For 10 sheets that contain hafnium, the work function and mean nearest-neighbour distance were determined by calculation. The method was PBE and the code was GPAW 26.7.0.

| crystal | work function (eV) | mean nearest-neighbour distance (Å) |
|---|---|---|
| HfTiSe2S2 | 5.529 | 2.519 |
| HfTaSe2S2 | 4.969 | 2.541 |
| Hf3TaSe7S | 4.967 | 2.601 |
| Zr2Hf2Te3SeS4 | 5.051 | 2.650 |
| ZrHfTe2S2 | 5.042 | 2.669 |
| Hf4Te4SeS3 | 4.887 | 2.678 |
| HfTeS | 4.944 | 2.683 |
| HfTiTe3Se | 4.857 | 2.707 |
| Hf4Te3Se5 | 4.893 | 2.734 |
| Zr3HfTe4Se4 | 4.863 | 2.757 |

A larger mean nearest-neighbour distance is, for the most part, accompanied by a smaller work function. Comparing Zr2Hf2Te3SeS4 with HfTaSe2S2 illustrates a departure from the trend. With a mean nearest-neighbour distance of 2.650 Å against 2.541 Å, Zr2Hf2Te3SeS4 might be expected to follow the pattern, yet its work function of 5.051 eV is larger than the 4.969 eV found for HfTaSe2S2.